## Mean nearest-neighbour distance, formation energy and density of crystals of space group P4/mmm

Below are 10 crystals of space group P4/mmm, each with its mean nearest-neighbour distance, formation energy and density as calculated with SevenNet-0 in SevenNet.

```
crystal	mean nearest-neighbour distance (Å)	formation energy (eV/atom)	density (g/cm³)
NiIr	2.6112	0.032	16.4
Al2Pt8Te	2.7153	-0.540	15.7
Al2RhIr	2.6048	-1.020	10.6
In6Pd	2.9471	-0.170	7.4
Ba2HfNbO6	2.2584	-3.083	7.3
CaOsTeO2	2.3393	-0.900	7.1
NbVN2	2.1538	-0.911	7.1
CdGeSe2	2.8505	-0.354	6.1
CeWPb2S6	2.5783	-0.570	5.9
SrCa	4.0801	0.015	2.2
```

The mean nearest-neighbour distance ranges from 2.1538 Å for NbVN2 up to 4.0801 Å for SrCa. Crystals with a higher formation energy mostly have a larger mean nearest-neighbour distance too. In6Pd and NiIr are one counterexample. The formation energy of NiIr (0.032 eV/atom) is higher than that of In6Pd (−0.170 eV/atom), but the mean nearest-neighbour distance of NiIr (2.6112 Å) is smaller than that of In6Pd (2.9471 Å).